Results for crystals of space group F-43m: lattice parameter a, density of states near the Fermi level and density

Below are lattice parameter a, density of states near the Fermi level and density of 15 crystals of space group F-43m. All values come from WC calculations run in Quantum ESPRESSO.

| crystal | a (Å) | DOS within 0.2 eV of the Fermi level (states/eV per atom) | density (g/cm³) |
|---|---|---|---|
| AlCoAgIr | 6.040 | 1.05 | 11.6 |
| AlCoCuIr | 5.814 | 1.01 | 11.6 |
| AlCoNiIr | 5.789 | 0.77 | 11.5 |
| MnCoRuSi | 5.739 | 0.52 | 8.5 |
| Li2InNi | 6.131 | 0.46 | 5.4 |
| KGaHg2 | 7.343 | 0.43 | 8.6 |
| Li2InPd | 6.321 | 0.37 | 6.2 |
| Li2InPt | 6.302 | 0.35 | 8.6 |
| AlCuAgPd | 6.090 | 0.32 | 9.0 |
| Li2InAg | 6.497 | 0.32 | 5.7 |
| CuAgPdSb | 6.411 | 0.29 | 10.1 |
| LiMgPtSn | 6.443 | 0.27 | 8.6 |
| CuAgPdBi | 6.547 | 0.27 | 11.5 |
| LiMgAgSn | 6.669 | 0.19 | 5.8 |
| LiMgAuSn | 6.632 | 0.18 | 7.9 |

Crystals with a higher density of states near the Fermi level mostly have a smaller lattice parameter a. The comparison between KGaHg2 and CuAgPdSb breaks the pattern. The density of states near the Fermi level is 0.43 states/eV per atom for KGaHg2 and 0.29 states/eV per atom for CuAgPdSb, but the lattice parameter a of KGaHg2, 7.343 Å, is larger than the 6.411 Å found for CuAgPdSb.